## Calculated band gaps of crystals of three elements

Using VASP 6.6.1 with PBE+D4, the band gaps were computed for 15 crystals of three elements. The table below summarises the results. Relaxation of the crystal structures had been carried out beforehand with PBE+D3(BJ). The column of mean atomic mass followed from the formula alone and was not part of the calculated results.

| crystal | structure | mean atomic mass (u) | band gap (eV) |
|---|---|---|---|
| AlBN2 | P-6m2 | 16 | 2.00 |
| AlB5P6 | P-62m | 22 | 0.00 |
| AlBP2 | P-6m2 | 25 | 0.00 |
| Ga2SeS | C2/m | 63 | 1.18 |
| AuBiF4 | Cmmm | 80 | 0.48 |
| Ga2TeSe | R3m | 87 | 0.34 |
| CuTe2Cl | P2_1/c | 89 | 0.50 |
| AsTe3H | R-3 | 92 | 0.00 |
| AuBiBr4 | Cmmm | 121 | 0.47 |
| Cd2Sb2Te5 | P-3m1 | 123 | 0.00 |
| InTeI | P2_1/c | 123 | 0.94 |
| Hg2PBr | R3m | 128 | 0.00 |
| Bi4Te3Se3 | P2/m | 146 | 0.16 |
| AuTeI | P2_1/c | 150 | 0.83 |
| BiTeI | P2_1/c | 154 | 1.09 |

Within this table, the band gap showed no consistent dependence on the mean atomic mass.